# Formation energy and minimum direct gap of crystals of three elements

This page collects 11 crystals of three elements together with their formation energy and minimum direct gap, which we calculated with PBEsol using Quantum ESPRESSO. Note on the columns: the mean atomic mass follows from the formula alone and does not depend on the calculations.

| crystal | structure | mean atomic mass (u) | formation energy (eV/atom) | minimum direct gap (eV) |
|---|---|---|---|---|
| SrCaF4 | R-3m | 33.9 | −3.9533 | 7.091 |
| SiP2O7 | P6_3/m | 20.2 | −2.4204 | 6.061 |
| ZrCdF6 | R-3m | 39.7 | −2.6767 | 4.375 |
| ZrHf3O8 | P1 | 62.9 | −3.6069 | 3.953 |
| SiGe3O8 | C2 | 31.2 | −1.9637 | 3.780 |
| LiHS | Pmc2_1 | 13.3 | −0.7975 | 3.264 |
| Zr3TiO8 | R-3m | 37.5 | −3.3253 | 2.133 |
| MgCrO4 | I4_1/amd | 23.4 | −2.1345 | 2.026 |
| Sc2InN3 | Immm | 41.1 | −1.3151 | 1.591 |
| OsSnSe | Pmn2_1 | 129.3 | −0.0976 | 0.875 |
| Ag2AuCl3 | Cmcm | 86.5 | −0.2852 | 0.223 |

Of all the crystals in the table, OsSnSe has the highest formation energy at −0.0976 eV/atom, while SrCaF4 has the lowest at −3.9533 eV/atom. The formation energy and the minimum direct gap broadly move in opposite directions here, with a higher formation energy typically paired with a smaller minimum direct gap. SiP2O7 and ZrHf3O8 break the pattern: SiP2O7 has the higher formation energy of the two (−2.4204 eV/atom versus −3.6069 eV/atom), and still its minimum direct gap (6.061 eV) is larger than that of ZrHf3O8 (3.953 eV). If we separate out the 3 crystals that contain zirconium, their mean formation energy is −3.2030 eV/atom, against −1.6209 eV/atom for the remainder of the table.